Crystals of the Cu3Au type: mean nearest-neighbour distance and longitudinal speed of sound

The table below lists the mean nearest-neighbour distance and longitudinal speed of sound of 18 crystals of the Cu3Au type, all calculated with WC in SIESTA.

| crystal | mean nearest-neighbour distance (Å) | longitudinal speed of sound (km/s) |
|---|---|---|
| AgAu3 | 2.885 | 3.7 |
| TiZn3 | 2.715 | 5.3 |
| Ni3Pd | 2.539 | 5.9 |
| ZnAg3 | 2.834 | 4.1 |
| Pd3Ru | 2.724 | 5.5 |
| Li3Cu | 2.746 | 4.5 |
| Pd3Pt | 2.751 | 4.6 |
| Ag3Au | 2.873 | 3.7 |
| InPt3 | 2.835 | 4.2 |
| CuAg3 | 2.803 | 4.2 |
| FeAu3 | 2.840 | 3.3 |
| Fe3Au | 2.638 | 4.7 |
| MnZn3 | 2.644 | 5.3 |
| CuAu3 | 2.819 | 3.8 |
| VZn3 | 2.652 | 5.7 |
| NiAu3 | 2.801 | 3.7 |
| PdPt3 | 2.765 | 4.3 |
| Pt3Ru | 2.749 | 4.9 |

In most rows, the longitudinal speed of sound is lower when the mean nearest-neighbour distance is larger. This is a tendency rather than a strict rule. An exception appears with Pd3Ru and Fe3Au. Although Pd3Ru has the larger mean nearest-neighbour distance (2.724 Å against 2.638 Å), its longitudinal speed of sound of 5.5 km/s is higher than the 4.7 km/s of Fe3Au. The mean nearest-neighbour distance ranges from 2.539 Å for Ni3Pd up to 2.885 Å for AgAu3.